Results for crystals of space group P4_2/mnm: volume per atom and maximum atomic spin moment

Calculations with PBE in VASP 6.6.1 gave the volume per atom and maximum atomic spin moment of 18 crystals of space group P4_2/mnm. These values are collected in the table.

| crystal | volume per atom (Å³) | max. spin moment of an atom (μB) |
|---|---|---|
| ScFe4P2 | 12.09 | 1.02 |
| ScCo4Si2 | 12.47 | 0.25 |
| ZrFe4Si2 | 12.68 | 1.00 |
| CaFe4P2 | 12.72 | 0.95 |
| VNi4As2 | 12.91 | 1.88 |
| ScNi4As2 | 13.46 | 0.00 |
| LuNi4As2 | 13.83 | 0.00 |
| V10Pd4Ru | 14.09 | 0.00 |
| YNi4Ge2 | 14.19 | 0.00 |
| LuMn4As2 | 14.31 | 1.60 |
| LuGa2Fe4 | 14.46 | 1.97 |
| Mn4Ru5Mo6 | 14.49 | 2.80 |
| ScNi4Sb2 | 15.53 | 0.00 |
| Al2GaNi | 15.76 | 0.00 |
| GaFeHg2 | 20.15 | 1.88 |
| LaCd4Ni2 | 20.44 | 0.00 |
| CrIn2Tl | 23.68 | 1.71 |
| CrCuPb2Bi | 25.12 | 3.64 |

The crystals that contain nickel number 7. They have a mean maximum atomic spin moment of 0.27 μB. For the rest it is 1.53 μB. Knowing the maximum atomic spin moment of a crystal in this table says little about its volume per atom.

PBE usually places volumes a little above measurement. The densities end up a little too low.